Substitution energy and distance to the site's neighbours of boron-doped crystals

The table below lists substitution energy and distance to the site's neighbours for 15 boron-doped crystals, calculated with MACE-MPA-0 in MACE.

```json
[
  {"crystal": "SiO2", "crystal structure": "P4_12_12", "defect": "B-doped, cell of 24 atoms", "substitution energy (eV)": 3.7, "mean distance to neighbours (Å)": 1.4690},
  {"crystal": "BeTeO4", "crystal structure": "I-4", "defect": "B-doped, cell of 30 atoms", "substitution energy (eV)": -0.1, "mean distance to neighbours (Å)": 1.4803},
  {"crystal": "Si3GeO8", "crystal structure": "P-4", "defect": "B-doped, cell of 24 atoms", "substitution energy (eV)": 3.8, "mean distance to neighbours (Å)": 1.4833},
  {"crystal": "ZrSiO4", "crystal structure": "I4_1/a", "defect": "B-doped, cell of 60 atoms", "substitution energy (eV)": 3.5, "mean distance to neighbours (Å)": 1.5254},
  {"crystal": "Si2N2O", "crystal structure": "Cmc2_1", "defect": "B-doped, cell of 30 atoms", "substitution energy (eV)": 1.6, "mean distance to neighbours (Å)": 1.5657},
  {"crystal": "Si5GeN8", "crystal structure": "I-4", "defect": "B-doped, cell of 56 atoms", "substitution energy (eV)": 2.4, "mean distance to neighbours (Å)": 1.6349},
  {"crystal": "SiC", "crystal structure": "zinc blende", "defect": "B-doped, cell of 32 atoms", "substitution energy (eV)": 1.5, "mean distance to neighbours (Å)": 1.7687},
  {"crystal": "Si", "crystal structure": "C2/m", "defect": "B-doped, cell of 32 atoms", "substitution energy (eV)": 1.0, "mean distance to neighbours (Å)": 2.1058},
  {"crystal": "HfGeO4", "crystal structure": "Cmmm", "defect": "B-doped, −0.8% biaxial strain in the (010) plane, cell of 24 atoms", "substitution energy (eV)": 0.6, "mean distance to neighbours (Å)": 2.1380},
  {"crystal": "ZrTi4N5", "crystal structure": "R-3m", "defect": "B-doped, cell of 40 atoms", "substitution energy (eV)": 1.9, "mean distance to neighbours (Å)": 2.1688},
  {"crystal": "SiGe6", "crystal structure": "R3m", "defect": "B-doped, cell of 42 atoms", "substitution energy (eV)": 1.3, "mean distance to neighbours (Å)": 2.1822},
  {"crystal": "Hf3TiN4", "crystal structure": "C2/m", "defect": "B-doped, cell of 48 atoms", "substitution energy (eV)": 1.9, "mean distance to neighbours (Å)": 2.2483},
  {"crystal": "Ta4NbC5", "crystal structure": "C2/m", "defect": "B-doped, cell of 30 atoms", "substitution energy (eV)": -0.3, "mean distance to neighbours (Å)": 2.2570},
  {"crystal": "Zr2AlC", "crystal structure": "P6_3/mmc", "defect": "B-doped, cell of 32 atoms", "substitution energy (eV)": 0.9, "mean distance to neighbours (Å)": 2.3405},
  {"crystal": "Zr3O", "crystal structure": "R-3c", "defect": "B-doped, cell of 32 atoms", "substitution energy (eV)": 5.0, "mean distance to neighbours (Å)": 2.3429}
]
```

Of all entries, B-doped Zr3O shows the highest substitution energy (5.0 eV) and B-doped Ta4NbC5 the lowest (-0.3 eV). In this table I see no clear relation between distance to the site's neighbours and substitution energy. A pair close in distance to the site's neighbours but not in substitution energy is B-doped Zr2AlC and B-doped Zr3O: distance to the site's neighbours 2.3405 Å and 2.3429 Å, substitution energy 0.9 eV and 5.0 eV.

The energies listed are for neutral defects, where atoms are exchanged with the pure elements.